### Calculated effective electron mass and band gap of crystals of space group R3m

This table collects calculated effective electron mass and band gap for 8 crystals of space group R3m, obtained with optB88-vdW as implemented in SIESTA 5.4.2. With PBE, the crystal structures had been relaxed prior to the calculations reported here.

| crystal | electron mass (mₑ) | band gap (eV) |
|---|---|---|
| LiScS2 | 1.82 | 1.9 |
| BaSrTi2O6 | 1.16 | 2.4 |
| ScAlGa2N4 | 0.35 | 1.2 |
| YScGa2N4 | 0.31 | 0.7 |
| LiAlS2 | 0.26 | 1.6 |
| LiGaS2 | 0.19 | 0.6 |
| LiInS2 | 0.18 | 0.6 |
| Ga4InN5 | 0.10 | 0.6 |

Crystals with a larger band gap mostly have a larger effective electron mass as well. This does not hold for BaSrTi2O6 and LiScS2. The band gap of BaSrTi2O6 is larger (2.4 eV against 1.9 eV), while its effective electron mass is smaller (1.16 mₑ against 1.82 mₑ). Averaged over the 4 crystals that contain gallium, the band gap is 0.8 eV, compared with 1.6 eV for the rest.